### A table of densities of states near the Fermi level for crystals that contain zirconium

Using optB86b-vdW in VASP, we obtained the densities of states near the Fermi level of 16 crystals that contain zirconium. The table shows them. The crystal structures were relaxed with PBE beforehand. Unlike the other columns, the mean atomic mass needs no calculation. The formula gives it.

```
crystal,mean atomic mass (u),DOS within 0.2 eV of the Fermi level (states/eV per atom)
ZrTi3Si4 (Pm),43.40,0.321
ZrVPb2S6 (P-3m1),74.89,0.337
Zr3Hf2N5 (R-3m),70.07,0.340
Ba2ZrVS6 (P-3m1),60.92,0.360
Sr2ZrVS6 (P-3m1),50.98,0.371
Zr3Nb2N5 (R-3m),52.95,0.388
Ca2ZrVS6 (P-3m1),41.47,0.389
BaZrTe3 (P6_3/mmc),122.27,0.395
ZrNbPb2O6 (Fm-3m),69.45,0.409
Zr2TiNbSi4 (Pmmm),54.45,0.527
ZrTa3Si4 (Pm),93.30,0.536
ZrNb3Si4 (Pm),60.29,0.564
ZrV3Si4 (Pm),44.55,0.803
ZrAl (WC type),59.10,1.139
Zr7Nb2 (P-6m2),91.60,1.205
ZrBrCl (P4/nmm),68.86,1.565
```

In this table, mean atomic mass and density of states near the Fermi level show no clear relation.